# Calculated change in volume per atom and distance to the site's neighbours of point defects in crystals that contain lead

The change in volume per atom and distance to the site's neighbours reported here for 13 point defects in crystals that contain lead are calculated values. They were obtained with the unnamed plane-wave code, using r2SCAN.

| crystal | crystal structure | defect | change in volume (%) | mean distance to neighbours (Å) |
|---|---|---|---|---|
| Pb5Se3S2 | C2/m | 16.7% Cl | 0.5 | 3.1632 |
| PbSe2 | I4/mcm | In-doped, cell of 24 atoms | -0.9 | 3.1628 |
| NbPb2 | P6_222 | 11.1% Mo | -0.5 | 3.1229 |
| Mg2Pb4Se3S3 | Cm | Cl-doped, cell of 24 atoms | 0.7 | 3.1115 |
| PbSe | rock salt | 3.7% Na | -1.1 | 3.0751 |
| Pb6Te2Se3S | P3m1 | Sb-doped, cell of 36 atoms | -0.1 | 2.9732 |
| SnPbSeS | R3m | In-doped, cell of 28 atoms | -2.1 | 2.9607 |
| Rh3Pb2S2 | R-3m | In-doped, cell of 28 atoms | -0.8 | 2.8096 |
| Ge2SnPb | Pmm2 | 12.5% In | -0.4 | 2.7567 |
| Si4Ge4PbC | Imm2 | 5% Sb | 2.0 | 2.5620 |
| PbTiO3 | P4mm | Re-doped, cell of 40 atoms | 0.1 | 2.4545 |
| PbO2 | rutile | 3.12% C | 1.2 | 2.2836 |
| CaRuPb2O6 | R-3 | Sn-doped, cell of 30 atoms | -0.6 | 2.1145 |

With 3.1632 Å, Pb5Se3S2 with 16.7% Cl has the largest distance to the site's neighbours of all crystals in the table, whereas the distance to the site's neighbours of Sn-doped CaRuPb2O6 is smallest, at 2.1145 Å. For the crystals in the table, the distance to the site's neighbours gives no clear indication of the change in volume per atom. Comparable values of the distance to the site's neighbours are obtained for Cl-doped Mg2Pb4Se3S3 and PbSe with 3.7% Na (3.1115 Å and 3.0751 Å). Their changes in volume per atom, however, are clearly different: 0.7 % for Cl-doped Mg2Pb4Se3S3 and -1.1 % for PbSe with 3.7% Na. Among the crystals in the table, 3 contain oxygen. Their mean distance to the site's neighbours is 2.2842 Å, while that of the others is 2.9698 Å.